### Calculated Fermi velocity and density of states near the Fermi level for crystals of space group P-6m2

Below, the Fermi velocity and density of states near the Fermi level of 11 crystals of space group P-6m2 are shown. These values were obtained from PBEsol calculations in FLEUR MaX-R8.1. For the structures, an earlier relaxation with PBE was used. Unlike the other columns, the mean atomic mass is taken from the formula. No calculation is needed for it.

\begin{tabular}{lrrr}
\hline
crystal & mean Fermi velocity (×10⁵ m/s) & mean atomic mass (u) & DOS within 0.2 eV of the Fermi level (states/eV per atom) \\
\hline
TaRuN2 & 2.56 & 77.51 & 0.921 \\
HfRuN2 & 2.67 & 76.89 & 0.719 \\
Fe2TeSe & 2.69 & 79.57 & 1.108 \\
CrWSb2 & 2.82 & 119.84 & 0.670 \\
Co2PI & 2.91 & 68.94 & 0.825 \\
CoRu2Mo & 3.52 & 89.26 & 1.141 \\
TaMoN2 & 4.78 & 76.23 & 0.457 \\
TaInS2 & 4.91 & 89.97 & 0.374 \\
Zn2TeSe & 5.18 & 84.33 & 0.229 \\
GaIr2Sb & 7.26 & 143.98 & 0.401 \\
NaAuHg & 9.65 & 140.18 & 0.295 \\
\hline
\end{tabular}

- When the crystals are compared, a higher density of states near the Fermi level is usually matched by a lower Fermi velocity.
- One exception is CoRu2Mo compared with HfRuN2: CoRu2Mo has the higher density of states near the Fermi level of the two (1.141 states/eV per atom against 0.719 states/eV per atom), yet its Fermi velocity is higher (3.52 ×10⁵ m/s against 2.67 ×10⁵ m/s).
- Averaged over the 3 crystals that contain ruthenium, the Fermi velocity is 2.92 ×10⁵ m/s. Averaged over the others, it is 5.03 ×10⁵ m/s.